### Mean nearest-neighbour distance and density computed for crystals of space group Imm2

Calculations with MACE-MPA-0 in MACE 0.3.16 yielded the mean nearest-neighbour distance and density of 11 crystals of space group Imm2, which are listed below. Only the mean atomic mass is taken directly from the formula rather than from the calculations.

```
crystal,mean nearest-neighbour distance (Å),density (g/cm³),mean atomic mass (u)
VNiPt,2.6117,12.767,102
FeCoTe2,2.6101,8.486,92
ZrHf2C2N,2.2983,10.893,81
BaSrCa2Sb2O,2.8268,4.466,81
Al4GaSb5,2.6855,4.370,79
Ge3SnSe2S2,2.5303,4.557,70
HfIn2Cu2SnO8,2.0631,6.963,56
Ge2SeS3,2.4478,4.288,53
Nb2CN,2.2275,7.752,53
Sc3AlInN5,2.1889,5.134,35
NbSi4C5,1.9167,3.922,27
```

The mean nearest-neighbour distance tends to be larger where the mean atomic mass is higher, although the trend is not strict. Not all crystals follow this pattern. The mean atomic mass is higher for VNiPt (102 u) than for BaSrCa2Sb2O (81 u), whereas the mean nearest-neighbour distance of VNiPt (2.6117 Å) is smaller than that of BaSrCa2Sb2O (2.8268 Å). Among the crystals considered, BaSrCa2Sb2O has the largest mean nearest-neighbour distance (2.8268 Å) and NbSi4C5 the smallest (1.9167 Å).